### Table of refractive index and band gap for crystals of space group Cm that contain phosphorus

We calculated the refractive index and band gap of 9 crystals of space group Cm that contain phosphorus with PBEsol, using the unnamed code, and list them in the following table.

| crystal | long-wavelength refractive index | band gap (eV) |
|---|---|---|
| Al5GaAs3P3 | 3.1 | 1.300 |
| B4AsP3 | 3.1 | 0.856 |
| AlB5As2P4 | 3.2 | 0.614 |
| Al4AsP3 | 2.9 | 1.337 |
| Ga4AsP3 | 3.4 | 1.325 |
| AlGa3AsP3 | 3.2 | 1.351 |
| Ga5BP6 | 3.3 | 1.065 |
| B2AsP | 3.1 | 0.925 |
| GaBP2 | 3.3 | 0.819 |

No clear trend connects refractive index with band gap in this set. Here the band gap does not rise or fall monotonically along the group: B4AsP3 0.856 eV, Al4AsP3 1.337 eV, Ga4AsP3 1.325 eV. Band gaps from PBEsol are typically underestimated relative to measurement. Whether each of these crystals can actually be made is not settled by such calculations, and some are known only in theory.